Each of the 12 films that contain germanium in the table was calculated with PBEsol using GPAW, and the columns give their surface energy relative to the bulk and H2 and minimum direct gap.

```
crystal	crystal structure	film	surface energy against bulk and H2 (J/m²)	minimum direct gap (eV)
Ge5Sn(100)	I-4m2	8.2 Å, H-capped	0.4	0.6
Ge3Sn(11-20)	R3m	8.4 Å, H-capped	0.4	0.9
SiGe3Sn2(100)	Imm2	6.3 Å, H-capped	0.3	0.7
SiGe4Sn(100)	Imm2	4.1 Å, H-capped	0.3	1.5
SiGe3(11-20)	R3m	7.9 Å, H-capped	0.3	1.1
GeSn(11-20)	R-3m	8.6 Å, H-capped	0.3	0.5
SiGe(010)	Cm	7.9 Å, H-capped	0.3	1.1
Si2Ge3Sn(100)	Pmn2_1	8.1 Å, H-capped	0.3	1.1
Si4GeSn(010)	Imm2	6.0 Å, H-capped	0.2	1.0
Si5Ge(010)	Imm2	11.6 Å, H-capped	0.2	0.8
Si3GeSn2(11-20)	P3m1	6.1 Å, H-capped	0.1	1.3
Si3Ge2C(100)	I-4m2	5.5 Å, H-capped	-0.1	0.5
```

If we separate the 9 crystals that contain silicon from the others, their mean minimum direct gap is 1.0 eV against 0.7 eV. For these crystals, the minimum direct gap and the surface energy relative to the bulk and H2 appear to be unrelated.